### Table of maximum atomic spin moment and density for crystals that contain tungsten

Calculations with PBEsol in VASP were carried out for 12 crystals that contain tungsten, and the resulting maximum atomic spin moment and density are collected in the table.

```
crystal	structure	max. spin moment of an atom (μB)	density (g/cm³)
CoCuW4	R-3m	0.66	15.140
Co3Pd3PtW	P-4m2	1.13	13.851
TiWSi2O8	Imm2	0.25	6.180
WMoSi2O8	Immm	0.48	6.863
HfCoWSi2	I-4m2	0.73	10.745
FeWMoB2	Cmmm	1.53	11.572
BaCoWSnO6	F-43m	2.60	7.832
Nb2Co7WMo3	R3m	0.93	10.879
CoNiW2	P4/mmm	0.26	15.501
CrWN2	P-6m2	0.34	12.011
VW2MoO10	Cm	0.79	6.257
CrWSe6	P4/nmm	1.19	4.781
```

The smallest maximum atomic spin moment is obtained for TiWSi2O8 (0.25 μB) and the largest maximum atomic spin moment for BaCoWSnO6 (2.60 μB). When density is compared with maximum atomic spin moment, no clear pattern is found for these crystals.